**Crystals that contain iron: calculated maximum atomic spin moments**

Here we look at 7 crystals that contain iron. Their maximum atomic spin moments, as listed below, are results of calculations with RPBE, performed in GPAW. These calculations start from crystal structures that had been relaxed with PBEsol. The column of mean atomic masses requires no calculation of this kind, since it is determined by the formula alone.

| crystal | mean atomic mass (u) | max. spin moment of an atom (μB) |
|---|---|---|
| FeNiPdPt (Pmmm) | 104.01 | 3.121 |
| FeW (CsCl type) | 119.84 | 1.760 |
| ZnFe2Co3O8 (Imm2) | 34.42 | 2.247 |
| FeGe2 (I4/mcm) | 67.03 | 1.339 |
| ZnFe5O8 (F-43m) | 33.76 | 3.365 |
| FeSn2 (I4/mcm) | 97.75 | 1.708 |
| FeSi2 (I4/mcm) | 37.34 | 1.036 |

Of the crystals in the table, ZnFe5O8 has the largest maximum atomic spin moment, 3.365 μB, and FeSi2 has the smallest, 1.036 μB. The mean atomic mass does not follow the maximum atomic spin moment in any clear way here. In the series FeSi2 1.036 μB, FeGe2 1.339 μB, FeSn2 1.708 μB, a single element is replaced by the next one down its group, and each replacement raises the maximum atomic spin moment.